## Calculated bulk modulus, Young's modulus and elastic constant C13 for crystals that contain bromine

For 11 crystals that contain bromine, PET-MAD-S 1.6 calculations in UPET 0.3.1 yield the bulk modulus, Young's modulus and elastic constant C13 shown in the table. Whether all of these crystals can be made lies outside what these calculations show, and some of them exist only on paper.

| crystal | structure | bulk modulus (GPa) | Young's modulus (GPa) | C13 (GPa) |
|---|---|---|---|---|
| Zr2Ge2PBr | P4mm | 101.7 | 157.8 | 68.9 |
| Pb2BrN | R-3m | 55.9 | 55.6 | 39.3 |
| LiCuIBr | R3m | 28.9 | 23.8 | 18.4 |
| Na4MgTe2Br2 | I4/mmm | 26.7 | 41.5 | 13.7 |
| KSr2AsBr2 | P-6m2 | 26.3 | 36.6 | 15.7 |
| CsSnBrCl2 | P4/mmm | 23.6 | 26.0 | 8.7 |
| Tl2BrCl | P4/mmm | 22.6 | 23.0 | 13.2 |
| NaSnIBr2 | P4/mmm | 19.4 | 17.7 | 5.4 |
| KInBr2 | P-3m1 | 17.2 | 19.4 | 13.3 |
| CsRbBr2 | R-3m | 11.5 | 16.2 | 9.2 |
| Cs3RbI2Br2 | R-3m | 9.8 | 12.8 | 8.4 |

In general, where the bulk modulus is higher, the elastic constant C13 is higher too. Compare CsSnBrCl2 and KInBr2. The bulk modulus of CsSnBrCl2 is higher, 23.6 GPa against 17.2 GPa, yet its elastic constant C13 of 8.7 GPa is lower than the 13.3 GPa of KInBr2. CsRbBr2 and NaSnIBr2 form another counterexample. NaSnIBr2 carries the higher bulk modulus of the two, 19.4 GPa to 11.5 GPa, yet NaSnIBr2 ends up with a lower elastic constant C13, 5.4 GPa versus 9.2 GPa. The elastic constant C13 ranges from 5.4 GPa for NaSnIBr2 up to 68.9 GPa for Zr2Ge2PBr.